For 6 crystals of space group Pmmm that contain molybdenum I calculated mean nearest-neighbour distance, Drude plasma energy, density of states near the Fermi level and product of resistivity and mean free path with r2SCAN. The runs were done in the unnamed plane-wave code, and the results are in the table.

| crystal | mean nearest-neighbour distance (Å) | Drude plasma energy (eV) | DOS within 0.2 eV of the Fermi level (states/eV per atom) | resistivity × mean free path (×10⁻¹⁶ Ω m²) |
|---|---|---|---|---|
| TiCu2Mo | 2.589 | 5.7 | 1.0 | 6.724 |
| CoNiMo2 | 2.604 | 5.8 | 0.7 | 8.573 |
| IrRuWMo | 2.744 | 7.8 | 0.7 | 5.962 |
| PtIrWMo | 2.730 | 6.2 | 0.5 | 9.562 |
| RhIrWMo | 2.745 | 7.1 | 0.5 | 8.112 |
| AlIrWMo | 2.629 | 4.7 | 0.4 | 12.256 |

Drude plasma energy tends to follow mean nearest-neighbour distance: the entries with a larger mean nearest-neighbour distance mostly show a higher Drude plasma energy. Compare RhIrWMo with IrRuWMo: mean nearest-neighbour distance 2.745 Å against 2.744 Å, so RhIrWMo has the larger mean nearest-neighbour distance. Its Drude plasma energy, 7.1 eV, is still lower than the 7.8 eV of IrRuWMo.